The table lists the lattice parameter c, density of states near the Fermi level and formation energy of 11 crystals of the WC type, calculated with MS2 in GPAW. Unlike the other columns, the mean atomic mass needs no calculation beyond the formula.

| crystal | c (Å) | DOS within 0.2 eV of the Fermi level (states/eV per atom) | mean atomic mass (u) | formation energy (eV/atom) |
|---|---|---|---|---|
| NbS | 3.32 | 0.6 | 62.5 | -0.9860 |
| VS | 3.09 | 0.8 | 41.5 | -0.8849 |
| TaS | 3.34 | 0.6 | 106.5 | -0.6998 |
| MoP | 3.19 | 0.4 | 63.5 | -0.5886 |
| AgPd | 4.64 | 0.5 | 107.1 | -0.0373 |
| AgPt | 4.74 | 0.4 | 151.5 | -0.0225 |
| CuAg | 4.35 | 0.3 | 85.7 | 0.1418 |
| GaP | 3.10 | 0.3 | 50.3 | 0.1451 |
| TiV | 4.62 | 1.6 | 49.4 | 0.2194 |
| BP | 2.60 | 0.3 | 20.9 | 1.0138 |
| BN | 2.21 | 0.2 | 12.4 | 1.4039 |

- Of all entries, AgPt has the largest lattice parameter c, at 4.74 Å, and BN the smallest, at 2.21 Å.
- The tendency is clear but not strict: a larger lattice parameter c usually means a higher mean atomic mass.
- An exception: TiV, with lattice parameter c 4.62 Å, has a mean atomic mass of 49.4 u, while MoP, with lattice parameter c 3.19 Å, has 63.5 u. So TiV has the larger lattice parameter c, but its mean atomic mass is lower.
- The mean lattice parameter c is 4.58 Å among the 3 crystals that contain silver and 3.18 Å among the rest.
- In the series VS 3.09 Å, NbS 3.32 Å, TaS 3.34 Å, the lattice parameter c increases at every step down the group.